A table of 12 crystals that contain aluminium is given below, with the density and density of states near the Fermi level of each. These quantities were computed with PBEsol, and CP2K was used for the calculations.

| crystal | structure | density (g/cm³) | DOS within 0.2 eV of the Fermi level (states/eV per atom) |
|---|---|---|---|
| AlAg | P4/mmm | 6.7 | 0.37 |
| AlB2 | P6/mmm | 3.1 | 0.12 |
| Al2B2SbN3 | Amm2 | 3.4 | 0.18 |
| BaCaAlRuO6 | F-43m | 5.7 | 0.26 |
| Al2Cu | Immm | 4.5 | 0.34 |
| LuAl3 | Cu3Au type | 5.9 | 0.33 |
| AlAg | CsCl type | 6.8 | 0.45 |
| Al3Ir | R-3m | 7.5 | 0.39 |
| AlCu2 | I4/mmm | 6.9 | 0.24 |
| AlRu2W | P4/mmm | 12.3 | 0.55 |
| Li2AlAg | Heusler | 4.2 | 0.29 |
| NbAl | P4/mmm | 6.0 | 0.53 |

The density ranges from 3.1 g/cm³ for AlB2 to 12.3 g/cm³ for AlRu2W. As a rule, crystals with a higher density are seen to have a higher density of states near the Fermi level as well, although there are exceptions. Not all crystals follow the trend, as AlCu2 and Al2Cu show. The density is higher for AlCu2 (6.9 g/cm³ versus 4.5 g/cm³), but the density of states near the Fermi level of AlCu2, 0.24 states/eV per atom, is lower than that of Al2Cu, 0.34 states/eV per atom. A further exception is found for Al3Ir and NbAl. The higher density is held by Al3Ir (7.5 g/cm³ against 6.0 g/cm³), yet its density of states near the Fermi level is lower: 0.39 states/eV per atom compared with 0.53 states/eV per atom for NbAl. AlAg (CsCl type) and AlCu2 have nearly the same density, 6.8 g/cm³ and 6.9 g/cm³, but clearly different values of density of states near the Fermi level: 0.45 states/eV per atom for AlAg (CsCl type) and 0.24 states/eV per atom for AlCu2.